Calculations with PBEsol in Quantum ESPRESSO 7.5 supplied the band gap and mean nearest-neighbour distance for the 16 crystals of space group P321 listed here.

| crystal | band gap (eV) | mean nearest-neighbour distance (Å) |
|---|---|---|
| TaVN2 | 0.0 | 1.9993 |
| LiCu2F6 | 0.0 | 1.8809 |
| TiNbN2 | 0.0 | 2.0412 |
| TaNbN2 | 0.0 | 2.0742 |
| NbVN2 | 0.0 | 1.9948 |
| Ta3Nb2VN6 | 0.0 | 2.0316 |
| NbMoN2 | 0.0 | 2.0408 |
| Zr3Hf3O2 | 0.0 | 2.2351 |
| Na2LiF6 | 0.0 | 2.0994 |
| Ba3VGa3Si2O14 | 2.0 | 1.8473 |
| Na2TeO3 | 3.0 | 2.0676 |
| CaH12I2O6 | 3.3 | 1.2083 |
| TiGeO4 | 3.8 | 1.7690 |
| SiGeO4 | 3.8 | 1.6664 |
| Ba3TaGa3Si2O14 | 3.9 | 1.8573 |
| Na2SeO3 | 4.0 | 1.9388 |

Broadly speaking, mean nearest-neighbour distance and band gap move in opposite directions in this table. The tendency does not hold everywhere. For Na2TeO3, the mean nearest-neighbour distance is 2.0676 Å, above the 1.8809 Å of LiCu2F6, but the band gap of Na2TeO3, 3.0 eV, is larger than that of LiCu2F6, 0.0 eV. The mean nearest-neighbour distance ranges from 1.2083 Å for CaH12I2O6 to 2.2351 Å for Zr3Hf3O2.